**Calculated gap between filled and empty levels and maximum atomic spin moment for point defects in crystals that contain nitrogen**

The table holds the gap between filled and empty levels and maximum atomic spin moment of 9 point defects in crystals that contain nitrogen. All values are my own calculations with HSE06@PBE, run in GPAW. The geometries come from an earlier relaxation with r2SCAN.

<table>
<tr><th>crystal</th><th>crystal structure</th><th>defect</th><th>gap between filled and empty levels (eV)</th><th>max. spin moment of an atom (μB)</th></tr>
<tr><td>AlGaB2N4</td><td>Amm2</td><td>N vacancy (next to 2 B), cell of 31 atoms</td><td>0.98</td><td>0.06</td></tr>
<tr><td>BN</td><td>–</td><td>N vacancy, sheet, cell of 31 atoms</td><td>1.20</td><td>0.04</td></tr>
<tr><td>SiGe2Sn3N8</td><td>Pm</td><td>12.5% C</td><td>1.27</td><td>0.24</td></tr>
<tr><td>AlN</td><td>wurtzite</td><td>Al vacancy, cell of 47 atoms</td><td>1.34</td><td>0.22</td></tr>
<tr><td>BaC2S2N2</td><td>C2/c</td><td>N vacancy, cell of 27 atoms</td><td>1.39</td><td>0.20</td></tr>
<tr><td>Si5GeN8</td><td>Pm</td><td>12.5% C</td><td>1.51</td><td>0.22</td></tr>
<tr><td>AlBN2</td><td>Pmc2_1</td><td>H interstitial, cell of 65 atoms</td><td>1.95</td><td>0.11</td></tr>
<tr><td>LiH2N</td><td>I-4</td><td>12.5% C</td><td>3.20</td><td>0.26</td></tr>
<tr><td>H4NF</td><td>P6_3mc</td><td>H vacancy (site 2 of 2), cell of 35 atoms</td><td>4.31</td><td>0.34</td></tr>
</table>

- Of all entries, the H vacancy in H4NF comes out with the largest gap between filled and empty levels (4.31 eV), while the N vacancy in AlGaB2N4 has the smallest (0.98 eV).
- I see the maximum atomic spin moment and the gap between filled and empty levels rising together in most cases: a crystal with a larger maximum atomic spin moment usually has a larger gap between filled and empty levels.
- SiGe2Sn3N8 with 12.5% C does not fit this: its maximum atomic spin moment is larger than that of the H interstitial in AlBN2 (0.24 μB against 0.11 μB), yet its gap between filled and empty levels is smaller (1.27 eV against 1.95 eV).